Calculated longitudinal speed of sound and mean nearest-neighbour distance of crystals of four elements

Calculated values of longitudinal speed of sound and mean nearest-neighbour distance are tabulated for 8 crystals of four elements. The method is r2SCAN and the unnamed program.

```
crystal     structure  longitudinal speed of sound (km/s)  mean nearest-neighbour distance (Å)
Sn3PbSe3S      P4/mmm                                3.88                               3.0006
AlIn3Sb3P         R3m                                4.13                               2.6000
AlGaInAs3          Cm                                4.95                               2.4813
Zn3TeSeS         P3m1                                4.43                               2.4412
Ta3Mo3CN5          P2                                7.45                               2.1921
ZrTiVN3          P3m1                                8.91                               2.1334
AlGaIn2O6          Pm                                7.13                               1.9499
ScAl3Ga2N6       P3m1                                8.62                               1.9182
```

Of all the entries, Sn3PbSe3S has the largest mean nearest-neighbour distance, at 3.0006 Å. The smallest is that of ScAl3Ga2N6, at 1.9182 Å. Crystals with a larger mean nearest-neighbour distance mostly have a lower longitudinal speed of sound. AlGaInAs3 and Zn3TeSeS go against this: AlGaInAs3 has the larger mean nearest-neighbour distance (2.4813 Å against 2.4412 Å), yet its longitudinal speed of sound is higher (4.95 km/s against 4.43 km/s).